The table lists the defect formation energy and density of states near the Fermi level of 12 point defects in crystals that contain titanium. All values were calculated with PBEsol in GPAW.

| crystal | crystal structure | defect | defect formation energy (eV) | DOS within 0.4 eV of the Fermi level (states/eV per atom) |
|---|---|---|---|---|
| TiTaNbN3 | Pmm2 | Ta-on-Ti antisite, cell of 24 atoms | 0.41 | 0.36 |
| TiP | P6_3/mmc | H interstitial, cell of 33 atoms | 0.67 | 0.39 |
| Ti2AlCu | Pmmm | Ti-on-Cu antisite, cell of 32 atoms | 0.84 | 1.01 |
| TiSi | Cmmm | Si vacancy, cell of 31 atoms | 1.02 | 0.67 |
| ZrTi2N3 | I4/mmm | H interstitial, cell of 31 atoms | 1.77 | 0.39 |
| Ti2NbAl12Mo | Pmmm | Al-on-Ti antisite, cell of 32 atoms | 2.85 | 0.34 |
| HfTi2Nb2N5 | C2/m | N vacancy (next to 2 Hf, 1 Nb and 3 Ti), cell of 29 atoms | 2.88 | 0.42 |
| Ti2AlC | P6_3/mmc | C vacancy, cell of 31 atoms | 3.01 | 0.49 |
| ZrTiN2 | R-3m | N vacancy, cell of 27 atoms | 3.03 | 0.39 |
| ZrHfTiN3 | Imm2 | N vacancy (site 3 of 3), cell of 29 atoms | 3.21 | 0.39 |
| TiIr2WO8 | Cmm2 | O vacancy (site 2 of 4), cell of 23 atoms | 3.80 | 0.17 |
| Ti8C5 | R-3m | Ti interstitial, cell of 27 atoms | 6.37 | 0.53 |

The defect formation energy is highest for the Ti interstitial in Ti8C5 (6.37 eV) and lowest for the Ta-on-Ti antisite in TiTaNbN3 (0.41 eV). The density of states near the Fermi level does not follow the defect formation energy in any clear way. All defects here are neutral, and their energies assume atoms are exchanged with the pure elements.